Calculated ionisation energy, electron affinity and band gap of films with (110) faces

For 13 films with (110) faces, the following table gives the ionisation energy, electron affinity and band gap as calculated with LDA in VASP 6.6.1. The calculations start from crystal structures relaxed with PBEsol.

| crystal | crystal structure | film | ionisation energy (eV) | electron affinity (eV) | band gap (eV) |
|---|---|---|---|---|---|
| GeSnO4(110) | I4_1md | 6.9 Å | 8.4 | 6.560 | 1.797 |
| PtSnS4(110) | Imma | 5.1 Å | 5.8 | 5.535 | 0.300 |
| CuCl(110) | zinc blende | 9.4 Å | 5.5 | 4.386 | 1.132 |
| CdCN2(110) | I-42d | 10.3 Å | 6.3 | 4.140 | 2.144 |
| SiGe(110) | zinc blende | 11.8 Å, H-capped | 4.6 | 3.701 | 0.888 |
| GeSn(110) | zinc blende | 4.3 Å, H-capped | 5.0 | 3.636 | 1.399 |
| Sc2InN3(110) | I4/mmm | 4.5 Å | 4.3 | 3.324 | 0.998 |
| ScN(110) | rock salt | 6.3 Å | 3.8 | 2.963 | 0.795 |
| SnC(110) | zinc blende | 5.3 Å, H-capped | 4.9 | 2.636 | 2.219 |
| NaPN2(110) | I-42d | 10.5 Å | 5.5 | 2.606 | 2.891 |
| Cs3I2Br(110) | P4/mmm | 6.3 Å | 5.3 | 1.759 | 3.563 |
| Rb4HCl3(110) | P4/mmm | 16.1 Å | 4.1 | 1.348 | 2.772 |
| CsF(110) | rock salt | 12.6 Å | 5.5 | 0.977 | 4.524 |

The band gap ranges from 0.300 eV for PtSnS4(110) to 4.524 eV for CsF(110). On the whole, the band gap falls as the electron affinity rises, with some exceptions. The tendency does not hold for GeSnO4(110) and ScN(110). With 6.560 eV against 2.963 eV, GeSnO4(110) has the larger electron affinity, yet its band gap is larger: 1.797 eV against 0.795 eV.